**Formation energy and mean nearest-neighbour distance for crystals of space group P6/mmm**

The table below lists 11 crystals of space group P6/mmm with their formation energy and mean nearest-neighbour distance. All values were calculated with PBE in Quantum ESPRESSO.

| crystal | formation energy (eV/atom) | mean nearest-neighbour distance (Å) |
|---|---|---|
| CsW3O9 | -2.2064 | 2.04 |
| Y3ZrB8 | -0.6702 | 2.13 |
| CaMnCo10 | 0.1850 | 2.47 |
| RuSi2 | 0.2484 | 2.50 |
| Cs2Mg3SeN2 | -0.3145 | 2.55 |
| Li2Zn | -0.1361 | 2.61 |
| InNi | -0.1807 | 2.65 |
| BaAsP | -0.7033 | 2.86 |
| CaLi5 | 0.0187 | 3.01 |
| CaIn10Hg | 0.0129 | 3.22 |
| BaBi2 | -0.5952 | 3.39 |

We do not see any clear link between mean nearest-neighbour distance and formation energy for these crystals. RuSi2 comes out on top in formation energy, at 0.2484 eV/atom, while CsW3O9 sits at the bottom with -2.2064 eV/atom. Crystals that contain calcium (3 of them) have a mean formation energy of 0.0722 eV/atom, whereas the other crystals average -0.5697 eV/atom.